**Table of minimum direct gaps for crystals of two elements**

This table gives calculated values of the minimum direct gaps for 6 crystals of two elements, obtained with PBE+SOC in SIESTA. Before these calculations, the structures had been relaxed with a different method, PBEsol. Unlike the calculated properties, the mean atomic mass requires nothing beyond the formula.

```
crystal,structure,mean atomic mass (u),minimum direct gap (eV)
Na2O,antifluorite,20.7,1.977
KF,rock salt,29.0,6.253
Rb2O,antifluorite,62.3,2.398
K3Sb,Fm-3m,59.8,0.799
Na3Sb,Fm-3m,47.7,0.348
Li3Sb,Fm-3m,35.6,2.242
```

Of the crystals listed, KF has the largest minimum direct gap, 6.253 eV, and Na3Sb has the smallest, 0.348 eV. Knowing the minimum direct gap of a crystal in this table does not allow a useful estimate of its mean atomic mass.